Calculations with PBEsol+D3 in GPAW 26.7.0 supplied the formation energy, density and minimum direct gap shown here for 7 crystals that contain fluorine. Values of mean atomic mass follow from the formula alone.

<table>
<tr><th>crystal</th><th>formation energy (eV/atom)</th><th>density (g/cm³)</th><th>mean atomic mass (u)</th><th>minimum direct gap (eV)</th></tr>
<tr><td>Cs2CdPbF6 (Fm-3m)</td><td>−2.521</td><td>5.933</td><td>69.9</td><td>4.341</td></tr>
<tr><td>CaHF (P4/nmm)</td><td>−2.297</td><td>2.573</td><td>20.0</td><td>2.464</td></tr>
<tr><td>SrHF (P4/nmm)</td><td>−2.283</td><td>3.763</td><td>35.9</td><td>2.696</td></tr>
<tr><td>RbClF2 (R-3m)</td><td>−1.827</td><td>3.493</td><td>39.7</td><td>3.554</td></tr>
<tr><td>KClF2 (R-3m)</td><td>−1.801</td><td>2.722</td><td>28.1</td><td>3.510</td></tr>
<tr><td>MgHF (P4/nmm)</td><td>−1.796</td><td>2.610</td><td>14.8</td><td>1.265</td></tr>
<tr><td>NaClF2 (R-3m)</td><td>−1.619</td><td>2.641</td><td>24.1</td><td>3.377</td></tr>
</table>

Density and mean atomic mass tend to rise together here: where the density is higher, the mean atomic mass is usually higher too. Consider SrHF and RbClF2. Although the density of SrHF is higher (3.763 g/cm³ against 3.493 g/cm³), its mean atomic mass is lower: 35.9 u against 39.7 u. RbClF2 is the less dense of the two even though its atoms are heavier. They take up more room: 18.9 Å³ per atom against 15.8 Å³ for SrHF. Density is mean atomic mass over volume per atom, so the larger volume outweighs the extra mass. At 5.933 g/cm³, the density of Cs2CdPbF6 is the highest listed. CaHF sits at the other end with 2.573 g/cm³. In MgHF 2.610 g/cm³, CaHF 2.573 g/cm³, SrHF 3.763 g/cm³, a single element moves down its group, and the density changes direction along the way.